The table below lists the effective electron mass, mean nearest-neighbour distance, density and band gap of 15 crystals of space group I-4, as calculated with r2SCAN in GPAW.

```
crystal     electron mass (mₑ)  mean nearest-neighbour distance (Å)  density (g/cm³)  band gap (eV)
Li2AlInTe4               0.527                                 2.69              4.4           2.18
ZnAg2GeTe4               0.062                                 2.66              5.9           0.41
Na2HgI4                  0.544                                 2.91              4.0           2.70
Ga2HgSe4                 0.142                                 2.46              5.9           1.45
Li2HgI4                  0.499                                 2.79              4.6           2.53
GaInCdSe4                0.153                                 2.49              5.3           1.65
VBO4                     2.703                                 1.50              2.5           3.32
Ga4InAs5                 0.042                                 2.48              5.3           0.74
In4SeC2S                 0.077                                 2.30              5.8           0.81
Ga4InSb5                 0.021                                 2.67              5.6           0.37
GeSnO4                   0.493                                 1.79              3.8           3.52
BeSO4                    0.588                                 1.50              2.5           7.82
AlAgSnTe4                0.399                                 2.68              5.4           0.92
ZnGa2Se4                 0.167                                 2.43              5.1           2.04
Al4SeC2S                 0.317                                 2.08              3.2           1.89
```

A larger effective electron mass tends to go with a larger band gap in this table. Li2AlInTe4 and GeSnO4 run against this tendency. Although Li2AlInTe4 has the larger effective electron mass (0.527 mₑ, compared with 0.493 mₑ for GeSnO4), its band gap of 2.18 eV is smaller than the 3.52 eV of GeSnO4. The effective electron mass ranges from 0.021 mₑ for Ga4InSb5 to 2.703 mₑ for VBO4.